We ran PBE calculations in VASP 6.6.1 for 8 crystals that contain lead and report their formation energy, mean nearest-neighbour distance and density in the following table.

| crystal | structure | formation energy (eV/atom) | mean nearest-neighbour distance (Å) | density (g/cm³) |
|---|---|---|---|---|
| MgZn3Pb2S6 | P4/mmm | -0.511 | 2.532 | 5.3 |
| Si4GeSnPbC5 | Pm | 0.392 | 1.974 | 5.5 |
| SiSn2Pb | Pmm2 | 0.225 | 2.752 | 5.8 |
| Sn2Pb3SeS4 | R3m | -0.489 | 2.961 | 6.6 |
| SnPbSe2 | P4/mmm | -0.508 | 3.067 | 7.0 |
| SnPbO3 | R32 | -1.318 | 2.187 | 8.0 |
| Sr2Hf3PbO9 | P4/mmm | -3.104 | 2.238 | 8.3 |
| Ge2Pb5C | Pm | 0.485 | 2.543 | 8.5 |

The formation energy does not follow the mean nearest-neighbour distance in any clear way in this set.